# Computed maximum atomic spin moment and density of states near the Fermi level of selected films with (11-20) faces

This table collects calculated maximum atomic spin moment and density of states near the Fermi level for 11 films with (11-20) faces, obtained with r2SCAN in VASP. The calculations used crystal structures that had been relaxed beforehand with PBEsol.

```
crystal          crystal structure                    film  max. spin moment of an atom (μB)  DOS within 0.2 eV of the Fermi level (states/eV per atom)
MnCo(11-20)                WC type                   7.3 Å                              3.90                                                      0.954
MnSb(11-20)              NiAs type                   8.0 Å                              3.80                                                      0.423
SrMn2As2(11-20)              P-3m1                   5.9 Å                              3.41                                                      0.500
SrMn2P2(11-20)               P-3m1                   7.5 Å                              3.34                                                      0.576
CoRh(11-20)                   R-3m                   9.1 Å                              2.17                                                      0.913
CoNiRu(11-20)                 P3m1                   3.8 Å                              2.03                                                      1.149
CrB2(11-20)                      –  7 Å, Cr at the surface                              1.68                                                      0.455
Al3Co(11-20)                  R-3m                   7.0 Å                              1.53                                                      0.509
TaVN2(11-20)                 P-6m2                   4.3 Å                              1.10                                                      0.322
NiPd(11-20)                WC type                   9.3 Å                              1.06                                                      0.937
VC(11-20)                  WC type                   9.8 Å                              0.85                                                      0.555
```

The largest maximum atomic spin moment belongs to MnCo(11-20), at 3.90 μB, while VC(11-20) has the smallest, at 0.85 μB. For these crystals, knowing the density of states near the Fermi level says little about the maximum atomic spin moment.